This screening covers 10 films with (001) faces. For each crystal, the net spin moment per atom and surface energy were computed at the PBE level using VASP 6.6.1.

| crystal | crystal structure | film | net moment per atom (μB) | surface energy (J/m²) |
|---|---|---|---|---|
| NaTmO2(001) | I4_1/amd | 10.3 Å | 0.5 | 0.6 |
| FeSb2(001) | Pnnm | 5.0 Å | 0.5 | 0.8 |
| NiPd(001) | Pmmn | 16.2 Å | 0.6 | 1.6 |
| MnMoO4(001) | P2/c | 7.5 Å | 0.8 | 0.8 |
| MnO2(001) | rutile | 4.3 Å | 1.0 | 2.0 |
| MnP(001) | Pnma | 5.9 Å | 1.0 | 2.0 |
| Co2Ir(001) | C2/c | 6.3 Å | 1.3 | 2.2 |
| Co(001) | fcc | 15.8 Å | 1.7 | 2.5 |
| Fe3Ni2(001) | C2/m | 11.0 Å | 1.9 | 2.3 |
| Fe4Ni(001) | I4/mmm | 7.1 Å | 2.4 | 2.5 |

In this table, net spin moment per atom and surface energy mostly rise together. A few crystals may depart from this. Compare MnMoO4(001) with NiPd(001). The net spin moment per atom is 0.8 μB for MnMoO4(001) and 0.6 μB for NiPd(001). The surface energy, however, is 0.8 J/m² for MnMoO4(001) and 1.6 J/m² for NiPd(001), so that of MnMoO4(001) is lower. 3 crystals in the table contain nickel. Their mean net spin moment per atom is 1.6 μB. The remaining crystals average 1.0 μB.